The following values of band gap, surface energy, mean nearest-neighbour distance and work function were calculated for 11 films with (11-20) faces with PBEsol, using VASP 6.6.1.

\begin{tabular}{lrrrrrr}
\hline
crystal & crystal structure & film & band gap (eV) & surface energy (J/m²) & mean nearest-neighbour distance (Å) & work function (eV) \\
\hline
Ni2PtSi4(11-20) & R-3m & 7.3 Å & 0.00 & 1.760 & 2.2909 & 5.025 \\
FeCoPt(11-20) & P3m1 & 4.0 Å & 0.00 & 2.395 & 2.3961 & 4.894 \\
TaB2(11-20) & P6/mmm & 6.2 Å & 0.00 & 2.693 & 1.9750 & 4.880 \\
NiPdSi(11-20) & P3m1 & 4.0 Å & 0.00 & 1.659 & 2.3235 & 4.686 \\
CoNiCu(11-20) & P3m1 & 4.9 Å & 0.00 & 2.463 & 2.3643 & 4.520 \\
VGe2Sb(11-20) & R3m & 5.5 Å & 0.00 & 0.701 & 2.5109 & 4.296 \\
ScB2(11-20) & P6/mmm & 9.4 Å & 0.00 & 3.267 & 1.9740 & 3.781 \\
HfSn(11-20) & R-3m & 11.2 Å & 0.00 & 1.313 & 2.9780 & 3.635 \\
Ti4CN3(11-20) & R-3m & 4.5 Å & 0.00 & 3.365 & 2.0506 & 3.603 \\
TiNbCN(11-20) & R3m & 7.6 Å & 0.00 & 3.201 & 2.0610 & 3.570 \\
ZrWC(11-20) & P3m1 & 4.7 Å & 0.00 & 2.834 & 2.0905 & 3.398 \\
\hline
\end{tabular}

As a rule, though with exceptions, the crystals with a larger mean nearest-neighbour distance have a lower surface energy. The tendency does not hold for FeCoPt(11-20) and NiPdSi(11-20). Although FeCoPt(11-20) has the larger mean nearest-neighbour distance, 2.3961 Å compared with 2.3235 Å, its surface energy of 2.395 J/m² is higher than the 1.659 J/m² of NiPdSi(11-20). Crystals that contain carbon, 3 in number, average a surface energy of 3.133 J/m². The rest average 2.031 J/m². The surface energy ranges from 0.701 J/m² for VGe2Sb(11-20) to 3.365 J/m² for Ti4CN3(11-20).